# Change in volume per atom and distance to the site's neighbours of cerium-doped crystals

Calculations with PBEsol in the unnamed code gave change in volume per atom and distance to the site's neighbours for 10 cerium-doped crystals, as tabulated below.

| crystal | crystal structure | defect | change in volume (%) | mean distance to neighbours (Å) |
|---|---|---|---|---|
| LaMnSi2 | Cmcm | Ce-doped, −1% biaxial strain in the (010) plane, cell of 32 atoms | -0.6 | 3.13 |
| CaB3C3 | R3m | Ce-doped, cell of 28 atoms | -0.6 | 2.70 |
| Si2GeN4 | Pm | Ce-doped, cell of 42 atoms | 3.9 | 2.15 |
| SiGe5N8 | Pm | Ce-doped, cell of 28 atoms | 4.9 | 2.14 |
| Si3Ge3N8 | Pm | Ce-doped, cell of 28 atoms | 6.9 | 2.11 |
| Sn3N4 | P31c | Ce-doped, cell of 28 atoms | 1.9 | 2.19 |
| LaAuPb | P6_3mc | Ce-doped, cell of 24 atoms | -0.5 | 3.47 |
| YRu2Si2 | I4/mmm | Ce-doped, cell of 25 atoms | 0.3 | 3.21 |
| AlGaO3 | R32 | Ce-doped, cell of 40 atoms | 4.5 | 2.32 |
| In2O3 | Ia-3 | Ce-doped, cell of 40 atoms | 2.2 | 2.26 |

The table shows a tendency for change in volume per atom to be smaller where distance to the site's neighbours is larger. Ce-doped YRu2Si2 and Ce-doped CaB3C3 run against this tendency. Ce-doped YRu2Si2 has the larger distance to the site's neighbours, 3.21 Å against 2.70 Å, yet its change in volume per atom is larger: 0.3 % against -0.6 %.